This table collects 7 films that contain sulfur. Their electron affinity, band gap and ionisation energy were calculated with GPAW at the WC level. Structure relaxation was done in an earlier step, using PBEsol.

| crystal | crystal structure | film | electron affinity (eV) | band gap (eV) | ionisation energy (eV) |
|---|---|---|---|---|---|
| CdS(110) | zinc blende | 6.2 Å | 4.1 | 1.803 | 5.92 |
| Ge3TeSeS(11-20) | P3m1 | 9.9 Å | 4.0 | 0.601 | 4.65 |
| Pb2SeS(110) | P4/mmm | 9.0 Å | 3.8 | 0.584 | 4.34 |
| Mg3HgTe2S2(11-20) | P3m1 | 8.6 Å | 3.7 | 1.833 | 5.54 |
| MgS(001) | rock salt | 7.8 Å | 2.8 | 2.808 | 5.57 |
| BaCaS2(11-20) | R-3m | 8.5 Å | 2.1 | 2.061 | 4.15 |
| Li2S(110) | antifluorite | 16.0 Å | 2.0 | 3.379 | 5.36 |

Crystals with a larger electron affinity tend to have a smaller band gap, though not in every case. One exception is CdS(110). Its electron affinity is larger than that of Pb2SeS(110) (4.1 eV against 3.8 eV), yet its band gap is larger (1.803 eV against 0.584 eV). The largest electron affinity in this set belongs to CdS(110) (4.1 eV). The smallest belongs to Li2S(110) (2.0 eV).